Exercise: density and mean nearest-neighbour distance of crystals that contain oxygen

The density and mean nearest-neighbour distance of 17 crystals that contain oxygen are given below. These values come from calculations with PET-MAD-S 1.6 in UPET 0.3.1.

| crystal | structure | density (g/cm³) | mean nearest-neighbour distance (Å) |
|---|---|---|---|
| Zn4SO7 | F-43m | 4.90 | 1.766 |
| YAsO4 | I4_1/a | 5.40 | 1.806 |
| TaNbAs2O10 | Pm | 5.57 | 1.817 |
| VGaSb4O10 | Cm | 5.43 | 1.879 |
| WMoTeO9 | P3m1 | 5.61 | 1.891 |
| TiNbSbO6 | P-1 | 5.37 | 1.896 |
| GaInO3 | C2/m | 6.28 | 1.898 |
| CsRe2BiO8 | P-3m1 | 5.17 | 1.936 |
| AlBiO3 | R3m | 8.45 | 1.940 |
| Ti3SnO8 | Immm | 4.98 | 1.962 |
| CaTiMoO6 | P312 | 4.11 | 1.967 |
| SrRu2O6 | P-31m | 5.23 | 1.998 |
| Lu2ScGaO6 | P-6m2 | 7.48 | 2.028 |
| Sc2O3 | Ia-3 | 3.86 | 2.085 |
| KNbO3 | P4mm | 4.58 | 2.088 |
| BaSrPb2O6 | Imm2 | 7.94 | 2.252 |
| SnSO | P2_13 | 5.90 | 2.292 |

We look for a trend between the mean nearest-neighbour distance and the density. This table shows none. The mean nearest-neighbour distance hardly separates CsRe2BiO8 from AlBiO3: 1.936 Å against 1.940 Å. The density separates them clearly: 5.17 g/cm³ against 8.45 g/cm³.

Not every crystal in this list may be possible to make. Calculations of this kind do not answer that question. Some exist only on paper.